**A table of densities of states near the Fermi level for crystals of two elements**

Using Quantum ESPRESSO with BLYP, we obtained the densities of states near the Fermi level of 9 crystals of two elements, listed below. Before the calculations, the structures were relaxed using PBE. The mean atomic mass is set by the formula, not by the calculations.

```
crystal            mean atomic mass (u)  DOS within 0.2 eV of the Fermi level (states/eV per atom)
CaLa5 (C2/m)                      122.4                                                       1.71
PtGe2 (Pnnm)                      113.4                                                       0.38
Cu2Pt (CdI2 type)                 107.4                                                       0.37
CdAs (rock salt)                   93.7                                                       0.61
SnP (rock salt)                    74.8                                                       0.33
TiGe2 (Fddd)                       64.4                                                       0.38
CrCo3 (R-3m)                       57.2                                                       1.42
Fe3Co2 (R-3m)                      57.1                                                       0.77
TiSi2 (Fddd)                       34.7                                                       0.38
```

Here the density of states near the Fermi level and the mean atomic mass appear largely unrelated.